## Calculated density of states near the Fermi level and work function of films with (10-10) faces

We start with a table of 10 films with (10-10) faces. Its columns show the density of states near the Fermi level and work function, each calculated with GPAW at the PBEsol level. Note for beginners: the structures were not relaxed with the same method. That step was done beforehand with PBE.

| crystal | crystal structure | film | DOS within 0.2 eV of the Fermi level (states/eV per atom) | work function (eV) |
|---|---|---|---|---|
| Mg5Ge(10-10) | R32 | 7.8 Å | 0.4 | 3.595 |
| Co(10-10) | hcp | 6.5 Å | 1.0 | 3.749 |
| HfAl2(10-10) | P6_3/mmc | 4.5 Å | 0.8 | 3.934 |
| AlCo(10-10) | R-3m | 3.9 Å | 1.0 | 4.110 |
| Al3Cu2(10-10) | P-3m1 | 3.6 Å | 0.6 | 4.208 |
| AuSn(10-10) | NiAs type | 15.3 Å | 0.4 | 4.256 |
| MnBi(10-10) | NiAs type | 7.5 Å | 0.5 | 4.369 |
| HfSi(10-10) | NiAs type | 6.5 Å | 0.3 | 4.537 |
| PdTe2(10-10) | CdI2 type | 17.6 Å | 0.4 | 4.812 |
| AuPt(10-10) | R-3m | 5.8 Å | 1.0 | 5.564 |

There is no clear link between the density of states near the Fermi level and the work function among these crystals.